Table of mean nearest-neighbour distance, density of states near the Fermi level and work function for films with (10-10) faces

This step of the workflow collects the mean nearest-neighbour distance, density of states near the Fermi level and work function of 20 films with (10-10) faces, each calculated with PBEsol using VASP.

| crystal | crystal structure | film | mean nearest-neighbour distance (Å) | DOS within 0.2 eV of the Fermi level (states/eV per atom) | work function (eV) |
|---|---|---|---|---|---|
| Ba4NaMg7(10-10) | – | 11 Å, Na at the surface | 3.3195 | 1.0 | 2.4 |
| LiTa6Ga2C3(10-10) | – | 8 Å, Li at the surface | 2.2716 | 0.5 | 3.5 |
| HfNb3N4(10-10) | – | 10 Å, Hf at the surface | 2.1583 | 0.3 | 3.8 |
| HfTa2N3(10-10) | – | 8 Å, Hf at the surface | 2.1580 | 0.3 | 3.9 |
| ZrAl2(10-10) | P6_3/mmc | 13.7 Å | 2.7385 | 0.5 | 3.9 |
| ZrHf(10-10) | R-3m | 4.5 Å | 2.9422 | 1.7 | 3.9 |
| HfTi2CN2(10-10) | P-3m1 | 10.7 Å | 2.0550 | 0.4 | 4.0 |
| RhPb(10-10) | P6/mmm | 8.2 Å | 2.7117 | 0.8 | 4.1 |
| CoSn(10-10) | P6/mmm | 7.5 Å | 2.5182 | 1.0 | 4.2 |
| WMo2(10-10) | CdI2 type | 7.7 Å | 2.5736 | 0.9 | 4.3 |
| V2WC3(10-10) | P-62c | 4.3 Å | 1.9816 | 1.0 | 4.3 |
| MoB2(10-10) | P6_3/mmc | 10.1 Å | 1.8969 | 0.3 | 4.5 |
| WB2(10-10) | P6_3/mmc | 10.1 Å | 1.9012 | 0.2 | 4.5 |
| Al2In3Ni5(10-10) | – | 8 Å, Al at the surface | 2.5144 | 0.6 | 4.5 |
| NiSb(10-10) | NiAs type | 13.6 Å | 2.5293 | 0.6 | 4.6 |
| PtTe(10-10) | NiAs type | 14.6 Å | 2.7658 | 0.5 | 4.7 |
| NiPdSi(10-10) | P-62m | 10.6 Å | 2.3287 | 0.3 | 4.8 |
| NiRuSi(10-10) | P-62m | 17.3 Å | 2.3971 | 1.1 | 5.1 |
| MnCoS2(10-10) | P-3m1 | 5.7 Å | 2.2231 | 0.7 | 5.2 |
| NiPt(10-10) | R-3m | 3.9 Å | 2.4727 | 1.8 | 5.3 |

The largest work function in the table belongs to NiPt(10-10) (5.3 eV), and the smallest to Ba4NaMg7(10-10) (2.4 eV). There is no clear connection here between the mean nearest-neighbour distance and the work function.